For 9 crystals that contain lanthanum, the mean nearest-neighbour distance and density given here were obtained from PBE+D3 calculations carried out with GPAW. The mean atomic mass is fixed by the formula of each crystal and is therefore not a calculated quantity.

\begin{tabular}{lrrr}
\hline
crystal & mean nearest-neighbour distance (Å) & density (g/cm³) & mean atomic mass (u) \\
\hline
LaBi3 (Cu3Au type) & 3.508 & 10.4 & 191.46 \\
LaPb3 (Cu3Au type) & 3.470 & 10.7 & 190.13 \\
LaTl3 (Cu3Au type) & 3.411 & 11.1 & 188.01 \\
LaSn3 (Cu3Au type) & 3.368 & 7.6 & 123.76 \\
LaIn3 (Cu3Au type) & 3.351 & 7.5 & 120.84 \\
LaMg3 (Fm-3m) & 3.218 & 3.4 & 52.96 \\
LaCl3 (Fm-3m) & 3.074 & 4.6 & 61.31 \\
LaP (rock salt) & 3.003 & 5.2 & 84.94 \\
LaH3 (Fm-3m) & 2.388 & 5.6 & 35.48 \\
\hline
\end{tabular}

The mean nearest-neighbour distance and the mean atomic mass tend to rise together: where the mean nearest-neighbour distance is larger, the mean atomic mass is mostly higher too. The tendency does not hold for every pair. LaMg3 has the larger mean nearest-neighbour distance (3.218 Å against 3.003 Å for LaP), yet its mean atomic mass of 52.96 u is lower than that of LaP, at 84.94 u. Among the entries, LaBi3 has the largest mean nearest-neighbour distance at 3.508 Å, while LaH3 has the smallest, at 2.388 Å.